# Calculated density, mean nearest-neighbour distance and minimum direct gap for crystals that contain lead

For this table we calculated the density, mean nearest-neighbour distance and minimum direct gap of 10 crystals that contain lead, using LAK as implemented in VASP. No calculation was needed for the mean atomic mass, because it is set by the formula of each crystal.

```
crystal,structure,mean atomic mass (u),density (g/cm³),mean nearest-neighbour distance (Å),minimum direct gap (eV)
SrTi2PbO6,P4/mmm,49,6.52,2.14,2.531
Cs2PbCl6,Fm-3m,76,3.99,2.82,1.476
Li8PbO6,R-3,24,4.23,1.94,3.074
BaTi2PbO6,P4/mmm,54,6.93,2.16,2.409
SnPbB2O6,R-3,44,6.00,1.57,4.803
TiSnPb2O6,Imm2,68,8.39,2.07,3.190
CaTi2PbO6,P4/mmm,44,6.02,2.11,2.591
Ca2ZrPbO6,Fm-3m,47,5.38,2.25,3.311
Cs4CdPb3Br12,Im-3m,111,4.54,3.14,3.134
Pb2TeS,P4/mmm,144,7.21,3.21,0.737
```

As a rule of thumb for this set, the higher the mean atomic mass, the larger the mean nearest-neighbour distance, with some exceptions. One exception is TiSnPb2O6. Its mean atomic mass is higher than that of Ca2ZrPbO6 (68 u against 47 u), yet its mean nearest-neighbour distance is smaller (2.07 Å against 2.25 Å). Along CaTi2PbO6 2.11 Å, SrTi2PbO6 2.14 Å, BaTi2PbO6 2.16 Å, where one element descends its group, the mean nearest-neighbour distance climbs steadily from one member to the next. The largest mean nearest-neighbour distance in this set belongs to Pb2TeS (3.21 Å). The smallest belongs to SnPbB2O6 (1.57 Å).